# Results for crystals of space group Cmc2_1 that contain selenium: lattice parameter c, maximum zone-centre phonon frequency without LO shift and volume per atom

The table below lists lattice parameter c, maximum zone-centre phonon frequency without LO shift and volume per atom for 10 crystals of space group Cmc2_1 that contain selenium. All values were calculated with PBEsol in the unnamed code.

\begin{tabular}{lrrr}
\hline
crystal & c (Å) & max. phonon at Γ, no LO shift (cm⁻¹) & volume per atom (Å³) \\
\hline
CdHg2Se2S & 6.967 & 271.5 & 27.399 \\
Ag2SnSeS2 & 6.808 & 346.7 & 24.652 \\
Cd3TeSe2 & 7.184 & 186.9 & 30.016 \\
Mg2CdSeS2 & 6.646 & 341.6 & 24.324 \\
Ag2SiSe3 & 6.646 & 437.9 & 23.912 \\
Cu2GeSe2S & 6.310 & 319.8 & 20.001 \\
MgCd2Se3 & 6.951 & 289.3 & 27.455 \\
CdHg2SeS2 & 6.867 & 280.7 & 26.245 \\
Ag2SnTe2Se & 7.218 & 192.6 & 30.491 \\
Zn2CdSeS2 & 6.427 & 324.2 & 21.854 \\
\hline
\end{tabular}

Ag2SiSe3 has the highest maximum zone-centre phonon frequency without LO shift in the table, at 437.9 cm⁻¹. Cd3TeSe2 has the lowest, at 186.9 cm⁻¹. Sorting by maximum zone-centre phonon frequency without LO shift roughly reverses the order by lattice parameter c. A higher maximum zone-centre phonon frequency without LO shift mostly means a smaller lattice parameter c. The trend fails for Ag2SnSeS2 and Cu2GeSe2S. Of the two, Ag2SnSeS2 has the higher maximum zone-centre phonon frequency without LO shift, at 346.7 cm⁻¹ against 319.8 cm⁻¹. Yet its lattice parameter c of 6.808 Å is larger than the 6.310 Å of Cu2GeSe2S.

Whether each of these crystals can actually be made is not shown by these calculations. Some are known only on paper.